# Volume per atom and estimated Vickers hardness in crystals of two elements

The following table contains calculated volume per atom and estimated Vickers hardness for 6 crystals of two elements. The calculations used revPBE as implemented in SIESTA.

| crystal | structure | volume per atom (Å³) | estimated Vickers hardness (GPa) |
|---|---|---|---|
| InAs | zinc blende | 30.817 | 3.71 |
| GaAs | zinc blende | 24.953 | 5.95 |
| SiGe3 | P-4m2 | 23.987 | 7.75 |
| Ge3C | P-4m2 | 18.313 | 8.64 |
| SiC | P6_3mc | 10.657 | 28.18 |
| SiC | zinc blende | 10.697 | 28.39 |

The estimated Vickers hardness is highest for SiC (zinc blende), at 28.39 GPa, and lowest for InAs, at 3.71 GPa. In general, the volume per atom is smaller where the estimated Vickers hardness is higher. Contrary to this tendency, the volume per atom of SiC (zinc blende) (10.697 Å³) is larger than that of SiC (P6_3mc) (10.657 Å³), even though the estimated Vickers hardness of SiC (zinc blende) (28.39 GPa) is higher than that of SiC (P6_3mc) (28.18 GPa). The 3 crystals in the table that contain carbon differ in mean estimated Vickers hardness from the others: 21.74 GPa compared with 5.80 GPa.